We ran r2SCAN calculations in VASP 6.6.1 for 17 crystals that contain cobalt. The table shows the resulting maximum atomic spin moments. Before these calculations, the structures were relaxed with a different method, PBE+U. Note the difference: the mean atomic mass is not computed. It is fixed by the formula. Some of these crystals are known only on paper. These calculations do not tell us which ones can be made.

| crystal | max. spin moment of an atom (μB) | mean atomic mass (u) |
|---|---|---|
| MnFe8Co3O16 (P-4m2) | 4.3 | 33.4 |
| FeCo4AgO8 (R3m) | 3.9 | 37.7 |
| Cs2Fe3CoF10 (P-1) | 3.7 | 42.6 |
| Cs2NaCoF6 (R-3m) | 3.2 | 46.2 |
| KCoGe3O8 (C2) | 3.0 | 34.1 |
| Be2CoO3F (R-3c) | 3.0 | 20.6 |
| CaCrCoO4 (Pnma) | 2.9 | 30.7 |
| VCoBiO6 (P4_2nm) | 2.9 | 46.1 |
| Li3Cr3CoO8 (C2/m) | 2.8 | 24.2 |
| RbBaCoO3 (Cmce) | 2.8 | 55.0 |
| Cs4ZnCo3F12 (C2) | 2.8 | 50.1 |
| Na2Co5Ge4O14 (P-1) | 2.7 | 34.2 |
| CoAg2SnO4 (Pc) | 2.6 | 57.2 |
| Co2BiNO6 (Cmcm) | 2.6 | 43.7 |
| CoOsO4 (C2/m) | 2.6 | 52.2 |
| V3CoP4O16 (Pm) | 1.8 | 24.7 |
| CoNiO3 (R-3) | 1.6 | 33.1 |

In this table, mean atomic mass and maximum atomic spin moment show no clear relation.